These are calculated values, not measured ones: elastic constant C11, elastic constant C13 and density of states near the Fermi level for 6 crystals of space group R3m, computed with PBEsol using VASP 6.6.1.

| crystal | C11 (GPa) | C13 (GPa) | DOS within 0.2 eV of the Fermi level (states/eV per atom) |
|---|---|---|---|
| GaInSbP | 106.7 | 30 | 0.151 |
| MgZnTeSe | 81.1 | 30 | 0.183 |
| In2PN | 130.3 | 56 | 0.128 |
| AlBPN | 374.6 | 60 | 0.273 |
| WMoGe | 276.8 | 162 | 0.577 |
| TiMoN | 403.0 | 174 | 0.552 |

In2PN sits at the low end with a density of states near the Fermi level of 0.128 states/eV per atom, and WMoGe at the high end with 0.577 states/eV per atom. There is a tendency for the elastic constant C13 to be higher where the density of states near the Fermi level is higher. The trend breaks for MgZnTeSe and In2PN. Although MgZnTeSe has the higher density of states near the Fermi level of the two (0.183 states/eV per atom and 0.128 states/eV per atom), its elastic constant C13 is lower, at 30 GPa against 56 GPa. For the 3 crystals that contain phosphorus, the mean density of states near the Fermi level comes to 0.184 states/eV per atom, compared with 0.437 states/eV per atom for all other entries.